A table of effective electron mass, minimum direct gap and effective hole mass for crystals of space group P4/mmm

The table gives calculated effective electron mass, minimum direct gap and effective hole mass for 9 crystals of space group P4/mmm. The calculations were done in FLEUR at the LDA level. We did not relax the structures in this step. They had already been relaxed with PBE. We did not need any calculation for the mean atomic mass, because it comes straight from the formula.

| crystal | electron mass (mₑ) | minimum direct gap (eV) | mean atomic mass (u) | hole mass (mₑ) |
|---|---|---|---|---|
| NaSnBr2Cl | 0.100 | 0.41 | 67.39 | 0.1 |
| RbPbI2Br | 0.173 | 1.37 | 125.27 | 0.1 |
| CsPbBrCl2 | 0.222 | 1.71 | 98.18 | 0.2 |
| LaYGa2O6 | 0.561 | 3.06 | 46.33 | 0.8 |
| K6IBrO2 | 0.311 | 0.77 | 47.34 | 1.2 |
| Na6IBrO2 | 0.271 | 1.78 | 37.67 | 1.2 |
| CsAgF2 | 0.430 | 1.61 | 69.69 | 1.8 |
| BaZrAl2O6 | 0.612 | 2.06 | 37.85 | 1.9 |
| BaHfAl2O6 | 0.543 | 2.44 | 46.58 | 2.1 |

In general, the effective electron mass and the effective hole mass go up together, although not in every case. LaYGa2O6 and CsAgF2 depart from this pattern. The effective electron mass is larger for LaYGa2O6 (0.561 mₑ) than for CsAgF2 (0.430 mₑ), yet the effective hole mass of LaYGa2O6, at 0.8 mₑ, is smaller than the 1.8 mₑ found for CsAgF2.